### Calculated maximum gap near the Fermi level and substitution energy of gallium-doped crystals

The table below gives calculated values of the maximum gap near the Fermi level and substitution energy for 9 gallium-doped crystals. All calculations used PBE as implemented in the unnamed code.

```
crystal      crystal structure                             defect  max. gap near the Fermi level (eV)  substitution energy (eV)
CaHgGeSe3                  P-6         Ga-doped, cell of 36 atoms                               0.630                      -0.7
AlInHgSe2S2                 C2         Ga-doped, cell of 35 atoms                               1.253                       0.0
Mg3Zn5O8                    Cm         Ga-doped, cell of 32 atoms                               1.393                       0.0
AlInP2                   P-4m2         Ga-doped, cell of 32 atoms                               1.470                       0.5
SiGe2Sn3C6                  Cm         Ga-doped, cell of 36 atoms                               1.278                       0.6
SiS2                         –  Ga-doped, sheet, cell of 24 atoms                               3.308                       1.5
Si3SnO8                   Immm         Ga-doped, cell of 48 atoms                               3.158                       3.6
Si3GeO8                   P2/m         Ga-doped, cell of 48 atoms                               3.381                       4.0
SrTiO3        cubic perovskite         Ga-doped, cell of 40 atoms                               1.910                       5.7
```

Crystals with a higher substitution energy tend to have a larger maximum gap near the Fermi level as well. One departure from this trend involves Ga-doped SrTiO3 and Ga-doped SiS2: although the substitution energy of Ga-doped SrTiO3 is higher (5.7 eV versus 1.5 eV), its maximum gap near the Fermi level, 1.910 eV, is smaller than that of Ga-doped SiS2, 3.308 eV. For the 4 entries that contain silicon, the mean maximum gap near the Fermi level is 2.781 eV, against 1.331 eV for the others. Of all entries, Ga-doped Si3GeO8 has the largest maximum gap near the Fermi level (3.381 eV) and Ga-doped CaHgGeSe3 the smallest (0.630 eV).